# Calculated minimum direct gaps for crystals of three elements

The following table contains calculated values: the minimum direct gaps of 20 crystals of three elements, obtained with HISS+SOC in the unnamed code. The calculations use structures that had previously been relaxed with r2SCAN. The mean atomic mass is included for reference. It is derived from the formula, not from the calculations.

| crystal | mean atomic mass (u) | minimum direct gap (eV) |
|---|---|---|
| CsTaO3 (cubic perovskite) | 72 | 3.41 |
| Ge3Se2S (C2/m) | 68 | 0.32 |
| Ga3In2Sb5 (I-4m2) | 105 | 0.45 |
| Ba2HfS4 (I4/mmm) | 83 | 2.15 |
| GaIn3Sb4 (Pmm2) | 113 | 0.31 |
| ZnGeP2 (I-42d) | 50 | 2.31 |
| Al5Sb2As3 (Imm2) | 60 | 1.57 |
| ZrGeO4 (Pmn2_1) | 38 | 4.78 |
| Pb3Se2S (C2/m) | 135 | 0.38 |
| AgSbSe (Pnma) | 103 | 0.74 |
| GaIn3As4 (Pmm2) | 89 | 0.69 |
| MgZn2S3 (Cmc2_1) | 42 | 4.25 |
| Al7Sb3As4 (R3m) | 61 | 1.34 |
| Si3Ge4Sn (R3m) | 62 | 0.55 |
| Ga3B2As5 (R3m) | 61 | 0.95 |
| Ga3B2P5 (R3m) | 39 | 1.85 |
| AlAgSe2 (I-42d) | 73 | 2.73 |
| Mg2TaN3 (C2/m) | 45 | 3.10 |
| Mg4Bi2O (I4/mmm) | 76 | 0.73 |
| Ga5Sb2As3 (Imm2) | 82 | 0.90 |

In general, a higher mean atomic mass goes together with a smaller minimum direct gap. An exception is Ba2HfS4. Its mean atomic mass of 83 u exceeds the 62 u of Si3Ge4Sn, but its minimum direct gap, 2.15 eV, is larger than that of Si3Ge4Sn, 0.55 eV. A mean minimum direct gap of 2.97 eV is found for the 3 crystals that contain oxygen, compared with 1.45 eV for the rest.